Point defects in crystals that contain molybdenum: calculated defect formation energy and maximum gap near the Fermi level

This memo reports the defect formation energy and maximum gap near the Fermi level of 7 point defects in crystals that contain molybdenum. All values were calculated with PBEsol using Quantum ESPRESSO 7.5.

| crystal | crystal structure | defect | defect formation energy (eV) | max. gap near the Fermi level (eV) |
|---|---|---|---|---|
| Cr2MoSi6 | C222 | Cr-on-Mo antisite, cell of 36 atoms | 0.3 | 0.202 |
| SrMoSnO6 | P312 | Sn interstitial, cell of 28 atoms | 1.5 | 1.258 |
| W3MoO12 | P4 | O vacancy (site 5 of 6), cell of 31 atoms | 2.9 | 0.836 |
| MoS2 | – | Mo vacancy, sheet, cell of 35 atoms | 4.7 | 0.617 |
| MoTeSe | – | Mo-on-Se antisite, sheet, cell of 36 atoms | 5.4 | 0.588 |
| Li2HfMoO6 | R3 | Li-on-Hf antisite, cell of 40 atoms | 11.1 | 1.798 |
| WMoO6 | P4/n | W vacancy, cell of 31 atoms | 16.8 | 0.227 |

Of the crystals in the table, the W vacancy in WMoO6 has the highest defect formation energy, at 16.8 eV, and the Cr-on-Mo antisite in Cr2MoSi6 has the lowest, at 0.3 eV. The defect formation energy and the maximum gap near the Fermi level of these crystals do not appear to be related in any clear way. The defects are treated as neutral, and the energies are referenced to the pure elements as the source and sink of atoms.